### Calculated volume per atom, elastic constant C13 and elastic constant C11 of crystals that contain gallium

The volume per atom, elastic constant C13 and elastic constant C11 of 13 crystals that contain gallium are given in the table below. None of these values is measured: each was calculated with PET-OMAD-S in UPET.

| crystal | volume per atom (Å³) | C13 (GPa) | C11 (GPa) |
|---|---|---|---|
| YAlGaN3 (P3m1) | 10.6 | 90 | 355.8 |
| GaAlN2 (P3m1) | 10.9 | 95 | 347.2 |
| TaGaC2 (P6_3mc) | 13.4 | 99 | 279.4 |
| LiGaC (P6_3/mmc) | 12.3 | -2 | 278.5 |
| LaGa2 (P6/mmm) | 23.0 | 45 | 139.1 |
| Ga4BAs5 (R3m) | 20.8 | 37 | 131.5 |
| Ga2CuIr (P4/mmm) | 13.5 | 152 | 117.9 |
| GaAl3As4 (I-42m) | 22.9 | 50 | 98.8 |
| GaInAs2 (P3m1) | 25.5 | 30 | 98.5 |
| AlGa2Sb3 (I-4m2) | 28.7 | 36 | 90.1 |
| Ga3InB2Sb6 (P3m1) | 25.5 | 33 | 89.2 |
| GaCdSbSe (R3m) | 28.3 | 29 | 81.5 |
| Ga2In2Bi2SbAs (R3m) | 31.5 | 27 | 67.4 |

The volume per atom ranges from 10.6 Å³ for YAlGaN3 up to 31.5 Å³ for Ga2In2Bi2SbAs. On the whole, crystals with a higher elastic constant C11 have a smaller volume per atom, although the pattern is not perfect. LaGa2 goes against this. Its elastic constant C11 is higher than that of Ga2CuIr (139.1 GPa against 117.9 GPa), yet its volume per atom is larger (23.0 Å³ against 13.5 Å³). Taking the 4 crystals that contain antimony on their own gives a mean volume per atom of 28.5 Å³, while the rest of the table averages 17.0 Å³.